# Calculated shear modulus, transverse speed of sound and lattice parameter a for a set of crystals of the Cu3Au type

For 16 crystals of the Cu3Au type, shear modulus, transverse speed of sound and lattice parameter a were calculated with r2SCAN in VASP and are tabulated below.

```
crystal  shear modulus (GPa)  transverse speed of sound (km/s)  a (Å)
MgGa3                   14.0                             1.605  4.147
YTl3                    17.7                             1.268  4.735
LaSn3                   29.4                             1.992  4.793
LaIn3                   31.1                             2.049  4.768
Th3Sc                   31.3                             1.768  4.975
Mg3Ni                   31.9                             3.178  4.106
CuAg3                   40.8                             2.007  3.995
LuGa3                   47.2                             2.319  4.170
TaCd3                   53.1                             2.186  4.264
NiCu3                   57.2                             2.483  3.547
FePd3                   74.5                             2.626  3.863
ZrPd3                   83.5                             2.802  4.002
Mn3Si                   95.4                             3.871  3.692
FeNi3                  104.2                             3.425  3.513
CoIr3                  207.1                             3.239  3.767
NbIr3                  218.1                             3.417  3.904
```

Where the lattice parameter a is larger, the transverse speed of sound is usually lower. Counter to this, the transverse speed of sound of LaIn3 (2.049 km/s) is higher than that of MgGa3 (1.605 km/s), although LaIn3 has the larger lattice parameter a (4.768 Å against 4.147 Å).